Computed elastic constant C11, Young's modulus and Poisson's ratio for crystals of space group I-42d

Below are 8 crystals of space group I-42d. The elastic constant C11, Young's modulus and Poisson's ratio shown for them are PET-MAD-S 1.6 results from UPET 0.3.1. Keep in mind that the mean atomic mass is not computed. It is fixed by the formula.

| crystal | C11 (GPa) | mean atomic mass (u) | Young's modulus (GPa) | Poisson's ratio |
|---|---|---|---|---|
| CdPbAs2 | 65 | 117.36 | 51.76 | 0.3264 |
| CdSnAs2 | 72 | 95.24 | 57.83 | 0.3210 |
| CuBiN2 | 129 | 75.13 | 74.13 | 0.3990 |
| CdGeAs2 | 92 | 83.72 | 76.61 | 0.2921 |
| CdSiAs2 | 99 | 72.58 | 86.63 | 0.2739 |
| NaSbN2 | 146 | 43.19 | 87.46 | 0.2895 |
| ZnGeAs2 | 100 | 71.96 | 97.41 | 0.2495 |
| SiPbC2 | 251 | 64.83 | 250.96 | 0.2316 |

SiPbC2 has the highest Young's modulus here, 250.96 GPa. CdPbAs2 has the lowest, 51.76 GPa. Put the mean atomic mass next to the Young's modulus. Where the mean atomic mass is higher, the Young's modulus is mostly lower. Not every pair follows this. For CdGeAs2, the mean atomic mass is 83.72 u, above the 75.13 u of CuBiN2. But the Young's modulus of CdGeAs2 is 76.61 GPa, which is higher than the 74.13 GPa of CuBiN2. Look at the 5 crystals that contain arsenic. On average their Young's modulus is 74.05 GPa. For the rest it is 137.52 GPa.